**Calculated mean nearest-neighbour distance, density, maximum zone-centre phonon frequency without LO shift and minimum optical phonon frequency for crystals that contain selenium**

Using SIESTA with PBEsol, we computed the mean nearest-neighbour distance, density, maximum zone-centre phonon frequency without LO shift and minimum optical phonon frequency of 8 crystals that contain selenium. The results are listed in the table.

| crystal | mean nearest-neighbour distance (Å) | density (g/cm³) | max. phonon at Γ, no LO shift (cm⁻¹) | min. optical phonon at Γ (cm⁻¹) |
|---|---|---|---|---|
| Cd2Hg2SeO3 (P4/mmm) | 2.30 | 9.6 | 548 | -91.7 |
| V2Se5 (I4/mmm) | 2.31 | 3.5 | 332 | -43.7 |
| GeSnTeSe (Pmm2) | 2.85 | 5.9 | 155 | 35.6 |
| GaIn3Se4 (Cmmm) | 2.88 | 6.2 | 149 | 48.3 |
| InCuSeS (Pmm2) | 2.38 | 5.3 | 290 | 48.6 |
| PdSe2 (Pa-3) | 2.54 | 7.4 | 195 | 65.4 |
| ScAlSeS2 (P2/m) | 2.45 | 3.3 | 431 | 66.1 |
| LaCoSeO2 (Pmm2) | 2.08 | 6.6 | 626 | 113.7 |

The highest maximum zone-centre phonon frequency without LO shift in the table was found for LaCoSeO2, at 626 cm⁻¹, while the lowest maximum zone-centre phonon frequency without LO shift was that of GaIn3Se4, at 149 cm⁻¹. I found that a higher maximum zone-centre phonon frequency without LO shift usually went together with a smaller mean nearest-neighbour distance. ScAlSeS2 and V2Se5 went against this. With 431 cm⁻¹, ScAlSeS2 had a higher maximum zone-centre phonon frequency without LO shift than V2Se5, which had 332 cm⁻¹. Even so, the mean nearest-neighbour distance of ScAlSeS2, 2.45 Å, was larger than that of V2Se5, 2.31 Å. The phonon table used negative numbers for imaginary frequencies. Any structure with such a frequency was therefore not stable in this form.